For this exercise we take 14 crystals of space group P-42m and tabulate their formation energy, band gap and mean nearest-neighbour distance, values that were calculated with PBEsol using GPAW. Only the mean atomic mass does not stem from the calculations, since the formula already determines it. Band gaps calculated with PBEsol are usually smaller than measured ones.

| crystal | mean atomic mass (u) | formation energy (eV/atom) | band gap (eV) | mean nearest-neighbour distance (Å) |
|---|---|---|---|---|
| Zr3HfO8 | 48.3 | -3.528 | 4.12 | 2.067 |
| Zr2HfTiO8 | 44.7 | -3.424 | 3.39 | 1.992 |
| ZrTi3O8 | 30.2 | -3.127 | 2.45 | 1.907 |
| Al2GaInN4 | 36.8 | -0.803 | 1.84 | 1.950 |
| TaNbCu6Se8 | 80.4 | -0.487 | 1.41 | 2.434 |
| Zr2HfTiS8 | 55.4 | -1.340 | 0.59 | 2.445 |
| ZrHf3Se8 | 104.9 | -1.058 | 0.32 | 2.644 |
| Zr2HfTiSe8 | 86.7 | -1.027 | 0.22 | 2.574 |
| Mn3PtF8 | 42.7 | -1.673 | 0.21 | 2.112 |
| Mg3Cd3As4 | 71.0 | -0.155 | 0.00 | 2.683 |
| TaSiGe4Pb2 | 114.2 | 0.494 | 0.00 | 2.509 |
| Cu2AuAsS4 | 65.9 | -0.106 | 0.00 | 2.299 |
| Ga7InSe8 | 77.2 | -0.404 | 0.00 | 2.633 |
| Mg3Cd3Sb4 | 89.7 | -0.038 | 0.00 | 2.861 |

The mean nearest-neighbour distance ranges from 1.907 Å for ZrTi3O8 up to 2.861 Å for Mg3Cd3Sb4. If we order the crystals by mean nearest-neighbour distance, the mean atomic mass mostly increases along the list, so a larger mean nearest-neighbour distance tends to come with a higher mean atomic mass. A case that runs against it is Mg3Cd3As4, whose mean nearest-neighbour distance of 2.683 Å exceeds the 2.509 Å of TaSiGe4Pb2, while its mean atomic mass of 71.0 u is lower than the value for TaSiGe4Pb2, 114.2 u. The mean nearest-neighbour distance increases steadily through the series Zr2HfTiO8 1.992 Å, Zr2HfTiS8 2.445 Å, Zr2HfTiSe8 2.574 Å, in which one element descends its group of the periodic table.